### Table of crystals that contain chromium with computed maximum atomic spin moments

Here we have 8 crystals that contain chromium. Their maximum atomic spin moments were computed with PBEsol, using SIESTA. The structures used here had already been relaxed with LDA. The mean atomic mass simply comes from the formula and is not an output of the calculations.

```
crystal	structure	mean atomic mass (u)	max. spin moment of an atom (μB)
Cr2Te3	R-3	97.4	2.96
CrAgTeSe	R3m	91.6	3.14
CrFeNi4Pt2	Pmmm	91.6	3.06
Cr2CuSe4	spinel	69.1	2.89
CrPdSeO	Cm	63.3	2.35
CrCoAs	P4/nmm	62.0	2.03
TiCrIn2O6	P-6m2	42.5	2.93
CrN	rock salt	33.0	2.06
```

If you compare crystals two at a time, the one with the higher mean atomic mass mostly also has the larger maximum atomic spin moment. Look at CrPdSeO and TiCrIn2O6 to see that the rule is not strict: CrPdSeO has a higher mean atomic mass (63.3 u against 42.5 u), but a smaller maximum atomic spin moment (2.35 μB against 2.93 μB). At one end of the maximum atomic spin moment range we find CrAgTeSe with 3.14 μB, and at the other end CrCoAs with 2.03 μB.

Not every crystal in this list is known to be makeable, and some exist only on paper. Calculations of this kind cannot settle that.